## Density and lattice parameter a of crystals of space group I4/mcm

For 7 crystals of space group I4/mcm, we calculated the density and lattice parameter a with SCAN+rVV10 in VASP, and the results are gathered in the table below.

```json
[
  {"crystal": "SrHfO3", "density (g/cm³)": 7.8, "a (Å)": 5.705},
  {"crystal": "Ti2Ni", "density (g/cm³)": 5.9, "a (Å)": 5.968},
  {"crystal": "CoSn2", "density (g/cm³)": 9.2, "a (Å)": 6.282},
  {"crystal": "Hf2Ni", "density (g/cm³)": 13.5, "a (Å)": 6.306},
  {"crystal": "Zr2Ni", "density (g/cm³)": 7.4, "a (Å)": 6.432},
  {"crystal": "CoPb2", "density (g/cm³)": 13.0, "a (Å)": 6.550},
  {"crystal": "AlGaSe2", "density (g/cm³)": 4.5, "a (Å)": 7.783}
]
```

The density does not follow the lattice parameter a in any clear way across this table. The series Ti2Ni 5.968 Å, Zr2Ni 6.432 Å, Hf2Ni 6.306 Å changes only one element, taken from successive rows of one group. The lattice parameter a goes up at some steps and down at others.